## Crystals that contain boron, calculated volume per atom and density

The volume per atom and density of 21 crystals that contain boron in this table come from PBE calculations in the unnamed code. Mean atomic masses come from the formulas, not from the calculations.

| crystal | structure | volume per atom (Å³) | mean atomic mass (u) | density (g/cm³) |
|---|---|---|---|---|
| Ga3BSb2 | P6/mmm | 21.08 | 77.2 | 6.09 |
| B3P | Pm-3m | 18.59 | 15.9 | 1.42 |
| BSe3 | Cu3Au type | 18.47 | 61.9 | 5.57 |
| Sc3BP2 | I4/mmm | 17.55 | 34.6 | 3.27 |
| InB2As3 | P4/mmm | 17.10 | 60.2 | 5.85 |
| PtB5 | F-43m | 14.08 | 41.5 | 4.90 |
| Ti2BeAlB | P3m1 | 13.63 | 28.5 | 3.47 |
| GeBP2 | P6_3/mmc | 13.50 | 36.3 | 4.47 |
| ScB4 | P6/mmm | 13.45 | 17.6 | 2.18 |
| Sc3BN2 | P6mm | 12.98 | 28.9 | 3.70 |
| B6Se | R-3m | 12.41 | 20.5 | 2.75 |
| ScB3S | P4/mmm | 12.05 | 21.9 | 3.02 |
| WSi2B2 | P4mm | 11.51 | 52.3 | 7.55 |
| ZrB3 | P6/mmm | 9.93 | 30.9 | 5.17 |
| HfB3N | Pmc2_1 | 9.88 | 45.0 | 7.56 |
| SiB5 | P4/mmm | 9.69 | 13.7 | 2.35 |
| Al2BN3 | P3m1 | 9.14 | 17.8 | 3.23 |
| B3P | I4/mmm | 8.84 | 15.9 | 2.98 |
| MgB2H | P6/mmm | 8.37 | 11.7 | 2.33 |
| B6N | P-6m2 | 7.62 | 11.3 | 2.46 |
| B4N3 | R-3m | 6.95 | 12.2 | 2.91 |

- Crystals with a higher density mostly have a higher mean atomic mass as well.
- An exception: B6N has a higher density than B3P (Pm-3m) (2.46 g/cm³ against 1.42 g/cm³), while its mean atomic mass is lower (11.3 u against 15.9 u).
- B3P (Pm-3m) is less dense than B6N because its atoms take up more room (18.59 Å³ against 7.62 Å³ per atom). This more than offsets their greater mass.